Crystals of space group Cm compared by Debye temperature, longitudinal speed of sound and density

The table below lists the Debye temperature, longitudinal speed of sound and density of 8 crystals of space group Cm, all calculated with PET-MAD-S 1.6 in UPET 0.3.1.

| crystal | elastic Debye temperature (K) | longitudinal speed of sound (km/s) | density (g/cm³) |
|---|---|---|---|
| Cd3HgPb2Te4Se2 | 138 | 2.7 | 6.7 |
| Mg2Zn2TeSe3 | 246 | 4.2 | 4.3 |
| AlIn5SbAs3P2 | 258 | 4.3 | 5.1 |
| Ga2In4As3N3 | 311 | 4.8 | 6.1 |
| AlInBAs3 | 366 | 5.3 | 5.0 |
| Ta3NbAs2P2 | 405 | 5.4 | 10.6 |
| TaNbO3 | 490 | 5.9 | 9.3 |
| B8PN7 | 1683 | 14.8 | 3.4 |

The highest Debye temperature in the table belongs to B8PN7, at 1683 K, and the lowest to Cd3HgPb2Te4Se2, at 138 K. Here the Debye temperature follows the longitudinal speed of sound exactly: ranked by either property, the crystals stand in the same order. The mean Debye temperature is 782 K among the 3 crystals that contain phosphorus and 310 K among those that do not. Whether all of these crystals can be made is not something these calculations reveal, and some exist only on paper.